## Films that contain cadmium: surface energy, minimum direct gap and electron affinity

Calculated quantities: surface energy, minimum direct gap and electron affinity. Set: 9 films that contain cadmium. Method: PBEsol. Program: SIESTA.

```
crystal           crystal structure   film  surface energy (J/m²)  minimum direct gap (eV)  electron affinity (eV)
Mg2Cd3Te5(11-20)                R3m  6.9 Å                    0.4                    2.004                    3.45
CdBiS2Cl(001)                  Pnma  6.3 Å                    0.6                    1.032                    4.30
ZnCdSeS(11-20)                  R3m  6.1 Å                    0.5                    2.100                    3.62
ZnCdSe2(11-20)                  R3m  8.3 Å                    0.4                    1.811                    4.04
Cd2SeS(11-20)                  P3m1  8.4 Å                    0.4                    1.925                    4.00
MgCdTe2(11-20)                  R3m  9.3 Å                    0.3                    2.024                    3.60
ZnCdO2(11-20)                  P3m1  6.7 Å                    0.9                    1.040                    4.65
CdPdO2(110)                    Pmna  3.5 Å                    1.1                    0.779                    4.87
CaZnCdSb2(11-20)               P3m1  4.5 Å                    0.6                    1.547                    3.12
```

In general, where the surface energy is higher, the minimum direct gap is smaller. The tendency does not hold for ZnCdSeS(11-20) compared with Mg2Cd3Te5(11-20). Although the surface energy of ZnCdSeS(11-20) is higher (0.5 J/m² against 0.4 J/m²), its minimum direct gap, 2.100 eV, is larger than the 2.004 eV of Mg2Cd3Te5(11-20). The highest surface energy in the table belongs to CdPdO2(110) (1.1 J/m²), the lowest to MgCdTe2(11-20) (0.3 J/m²).